Calculated mean nearest-neighbour distance and density of states near the Fermi level for crystals that contain tungsten

This entry gives mean nearest-neighbour distance and density of states near the Fermi level for 15 crystals that contain tungsten. The values come from SCAN calculations in VASP.

```
crystal,structure,mean nearest-neighbour distance (Å),DOS within 0.2 eV of the Fermi level (states/eV per atom)
NbW2,cubic Laves,2.781,1.06
Ru2WMo,P4/mmm,2.711,0.93
VW,Cmmm,2.620,0.89
RhW,WC type,2.711,0.78
CoW,CsCl type,2.581,0.70
WN,wurtzite,1.995,0.64
WSb2,I4/mcm,2.857,0.64
W3Mo2N5,P-6m2,2.165,0.56
NbW,CsCl type,2.787,0.55
Nb2W2Mo,I4/mmm,2.744,0.51
Nb4W5,P-3m1,2.721,0.50
VWN2,Pmm2,2.111,0.45
W2SiC,Pmm2,2.275,0.45
Rh2WMo,P4/mmm,2.712,0.43
Zr2W3N5,P-6m2,2.189,0.25
```

The density of states near the Fermi level of NbW2 is 1.06 states/eV per atom, the highest here. The density of states near the Fermi level of Zr2W3N5 is 0.25 states/eV per atom, the lowest here. Mean nearest-neighbour distance says little about density of states near the Fermi level in this set. No clear pattern shows. Mean density of states near the Fermi level: 0.48 states/eV per atom for the 4 crystals that contain nitrogen, 0.68 states/eV per atom for the rest. Compare NbW2 with NbW. Mean nearest-neighbour distance: 2.781 Å and 2.787 Å, nearly the same. Density of states near the Fermi level: 1.06 states/eV per atom and 0.55 states/eV per atom, clearly different.